Densities of states near the Fermi level for a set of crystals that contain copper

For 9 crystals that contain copper I computed densities of states near the Fermi level at the LDA level in Elk 10.4.9. The table gives the values. The crystal structures were relaxed beforehand with PBEsol. The mean atomic mass is given by the formula and was not part of the calculations.

| crystal | structure | DOS within 0.2 eV of the Fermi level (states/eV per atom) | mean atomic mass (u) |
|---|---|---|---|
| CuRu | WC type | 1.22 | 82.3 |
| CoCuAgSn | F-43m | 0.75 | 87.3 |
| Ni4CuAuSn2 | R-3m | 0.50 | 91.6 |
| CuS | P4_2/mmc | 0.38 | 47.8 |
| NiCu2Ag3Sn2 | Pmm2 | 0.33 | 93.4 |
| CuSn | NiAs type | 0.33 | 91.1 |
| InCuO2 | P4mm | 0.30 | 52.6 |
| AlCuAg2 | P3m1 | 0.20 | 76.6 |
| LuCuSn | P6_3mc | 0.15 | 119.1 |

The highest density of states near the Fermi level in the table belongs to CuRu (1.22 states/eV per atom), the lowest to LuCuSn (0.15 states/eV per atom). No clear connection between the mean atomic mass and the density of states near the Fermi level shows up in these results. Some of these crystals exist only on paper, and calculations like these do not show whether they can all be made.